The values of maximum atomic spin moment and density of states near the Fermi level below were calculated, not measured. They cover 10 selenium vacancies and were obtained with PBE+D3(BJ) in GPAW.

```
crystal	crystal structure	defect	max. spin moment of an atom (μB)	DOS within 0.4 eV of the Fermi level (states/eV per atom)
NbFeSe4	P-6m2	Se vacancy (next to 3 Nb), cell of 23 atoms	1.65	0.569
TaVSe4	P-6m2	Se vacancy (next to 3 Ta), cell of 23 atoms	0.86	0.412
VWSe4	P-6m2	Se vacancy (next to 3 W), cell of 23 atoms	0.83	0.336
VMoSe3S	P3m1	Se vacancy (site 3 of 3), cell of 23 atoms	0.74	0.364
VMoSe2S2	P3m1	Se vacancy (next to 3 Mo), cell of 23 atoms	0.74	0.368
VMoSeS3	P3m1	Se vacancy, cell of 23 atoms	0.71	0.376
VSe2	CdI2 type	Se vacancy, cell of 23 atoms	0.52	0.659
VWMo2Se8	P-6m2	Se vacancy (site 2 of 4), cell of 35 atoms	0.24	0.216
NbVSe4	P-6m2	Se vacancy (next to 3 V), cell of 23 atoms	0.00	0.630
TaVW2Se8	Pmm2	Se vacancy (site 1 of 4), cell of 23 atoms	0.00	0.245
```

The highest density of states near the Fermi level belongs to the Se vacancy in VSe2. The lowest belongs to the Se vacancy in VWMo2Se8. In these data, the maximum atomic spin moment does not follow the density of states near the Fermi level in any clear way. For the 3 crystals that contain tungsten, the mean density of states near the Fermi level is 0.266 states/eV per atom. For the rest it is 0.483 states/eV per atom.